The table below lists the density of states near the Fermi level, bulk modulus, shear modulus and maximum zone-centre phonon frequency without LO shift of 12 crystals of space group P2/m. All values were calculated with PBEsol in the unnamed plane-wave code.

| crystal | DOS within 0.2 eV of the Fermi level (states/eV per atom) | bulk modulus (GPa) | shear modulus (GPa) | max. phonon at Γ, no LO shift (cm⁻¹) |
|---|---|---|---|---|
| SrCu2N2 | 0.7 | 92.4 | 53 | 696.3 |
| HfTiMo2N4 | 0.3 | 323.1 | 211 | 641.3 |
| ZrNbMo2N4 | 0.3 | 329.4 | 217 | 608.0 |
| Al5Co | 0.4 | 111.7 | 62 | 414.2 |
| Nb2VRe | 0.7 | 234.6 | 85 | 283.5 |
| MnCoSb4 | 0.5 | 90.7 | 59 | 278.8 |
| TiNbMo2 | 1.1 | 207.5 | 57 | 275.9 |
| Ti2TaNbW4 | 1.2 | 230.5 | 71 | 271.4 |
| ZrWTe2Se2 | 0.6 | 34.8 | 25 | 256.1 |
| ZrNbTe2Se2 | 0.6 | 31.6 | 24 | 255.7 |
| LaVMo2 | 1.1 | 86.9 | 26 | 250.3 |
| ZrTaTe2Se2 | 0.5 | 30.3 | 23 | 241.9 |

Of all crystals in the table, SrCu2N2 has the highest maximum zone-centre phonon frequency without LO shift, at 696.3 cm⁻¹. The lowest maximum zone-centre phonon frequency without LO shift belongs to ZrTaTe2Se2, at 241.9 cm⁻¹. Crystals with a higher maximum zone-centre phonon frequency without LO shift tend to have a higher bulk modulus as well.

The tendency does not hold for SrCu2N2 and Nb2VRe. Although the maximum zone-centre phonon frequency without LO shift is higher for SrCu2N2, at 696.3 cm⁻¹ compared with 283.5 cm⁻¹, its bulk modulus of 92.4 GPa is lower than the 234.6 GPa of Nb2VRe. The tendency also fails for Al5Co and Ti2TaNbW4. The maximum zone-centre phonon frequency without LO shift is higher for Al5Co (414.2 cm⁻¹) than for Ti2TaNbW4 (271.4 cm⁻¹). The bulk modulus, by contrast, is lower for Al5Co (111.7 GPa) than for Ti2TaNbW4 (230.5 GPa). A mean maximum zone-centre phonon frequency without LO shift of 648.5 cm⁻¹ holds for the 3 crystals that contain nitrogen. The rest have a mean of 280.9 cm⁻¹.

A calculation of this kind does not prove that a crystal can be made. Some of the crystals here exist only on paper.